**Table of computed maximum gap near the Fermi level, change in volume per atom and distance to the site's neighbours for point defects in crystals that contain magnesium**

Listed below are 12 point defects in crystals that contain magnesium together with their maximum gap near the Fermi level, change in volume per atom and distance to the site's neighbours. These quantities were computed with r2SCAN+D3(BJ)-ATM, and the calculations were run in the unnamed plane-wave code.

```
crystal,crystal structure,defect,max. gap near the Fermi level (eV),change in volume (%),mean distance to neighbours (Å)
MgB4,Pnma,"Ge-doped, cell of 40 atoms",0.29,4.210,2.0522
Ba2MgP2,Ibam,"S-doped, cell of 30 atoms",0.95,-0.796,2.6076
Mg2TaN3,C2/m,"Mo-doped, cell of 36 atoms",1.01,0.062,2.1134
MgZn2O3,Pmm2,12.5% Ag,1.32,2.509,2.2021
Mg3Cd3Se5S,P3m1,"Cl-doped, cell of 48 atoms",1.68,0.684,2.7440
MgInAg2F7,Imma,"Al-doped, cell of 44 atoms",1.86,-2.844,1.8137
MgWO4,P2/c,"Ag-doped, cell of 24 atoms",2.06,3.485,2.2115
Mg2AlAgS4,I-42m,"Zn-doped, cell of 40 atoms",2.96,-0.756,2.3463
MgO,rock salt,"Re-doped, cell of 54 atoms",3.41,0.692,2.1793
MgO2,Pa-3,"Li-doped, cell of 48 atoms",4.50,-0.090,2.0962
La2MgGeO6,R-3,"Al-doped, cell of 40 atoms",4.82,-0.243,1.8995
MgSiO3,Cmcm,"B-doped, cell of 60 atoms",5.24,1.149,1.9534
```

No evident connection between the maximum gap near the Fermi level and the change in volume per atom can be discerned in these data. The largest change in volume per atom in the table belongs to Ge-doped MgB4, with 4.210 %. The smallest change in volume per atom is that of Al-doped MgInAg2F7, with -2.844 %.